The minimum direct gaps of crystals that contain copper from calculation

Listed in the table are the minimum direct gaps of 13 crystals that contain copper, computed with HSE06 using the VASP 6.6.1 code. Keep in mind that a different method, PBEsol, was used to relax the crystal structures before these calculations were done. Do not mistake the mean atomic mass for a computed property, because it comes straight from the formula of each crystal.

| crystal | structure | mean atomic mass (u) | minimum direct gap (eV) |
|---|---|---|---|
| KCuH2O2 | C2 | 23 | 4.53 |
| CuH | wurtzite | 32 | 2.47 |
| CuCl | I4_1/amd | 49 | 2.75 |
| CuBSe2 | I-42d | 58 | 2.40 |
| CuSbS2 | P3m1 | 62 | 0.93 |
| CuSbS2 | Pnma | 62 | 1.81 |
| BaCu2S2 | I4/mmm | 66 | 1.34 |
| Cu2Se | Pn-3m | 69 | 2.99 |
| NaMgCuTe2 | P-4m2 | 73 | 2.15 |
| CdCu2GeSe4 | I-42m | 79 | 0.83 |
| CuAgSe | Cmcm | 83 | 0.76 |
| Cu4Hg2GeSnSe8 | Amm2 | 92 | 0.39 |
| Cu4Hg2GeSnTe8 | Amm2 | 117 | 0.23 |

If you sort the table by minimum direct gap, you will find that a larger minimum direct gap generally means a lower mean atomic mass. One exception is worth pointing out: Cu2Se has a larger minimum direct gap than CuBSe2 (2.99 eV against 2.40 eV), but its mean atomic mass is higher, 69 u compared with 58 u.